In this experiment 11 single layers were calculated with PBE+D3(BJ) in Quantum ESPRESSO, and their electron affinity, energy above the bulk and minimum direct gap are set out below.

| crystal | electron affinity (eV) | energy above the bulk (J/m²) | minimum direct gap (eV) |
|---|---|---|---|
| LaI3 | 3.6 | 0.2 | 3.150 |
| Bi4Te2Se3S | 4.7 | 0.4 | 1.154 |
| Mg2Br3Cl | 2.4 | 0.2 | 4.926 |
| LiBiCl4 | 4.5 | 0.2 | 3.193 |
| IO3 | 6.1 | 0.3 | 1.991 |
| CdHgCl4 | 4.9 | 0.2 | 2.739 |
| Sn2BrN | 4.8 | 0.3 | 0.664 |
| As4Se3S3 | 4.4 | 0.5 | 0.984 |
| Cd2HgCl6 | 4.8 | 0.2 | 2.851 |
| LiAuI4 | 5.2 | 0.3 | 0.945 |
| CdPbI4 | 3.8 | 0.2 | 2.593 |

The minimum direct gap and the energy above the bulk broadly run against each other: crystals whose minimum direct gap is larger mostly have a lower energy above the bulk. Bi4Te2Se3S and Sn2BrN do not fit the pattern. With 1.154 eV, Bi4Te2Se3S has a larger minimum direct gap than Sn2BrN with 0.664 eV, yet the energy above the bulk of Bi4Te2Se3S (0.4 J/m²) is higher than that of Sn2BrN (0.3 J/m²). A mean minimum direct gap of 3.427 eV is found for the 4 crystals that contain chlorine, and of 1.640 eV for the rest. Mg2Br3Cl shows the largest minimum direct gap in the table (4.926 eV), Sn2BrN the smallest (0.664 eV).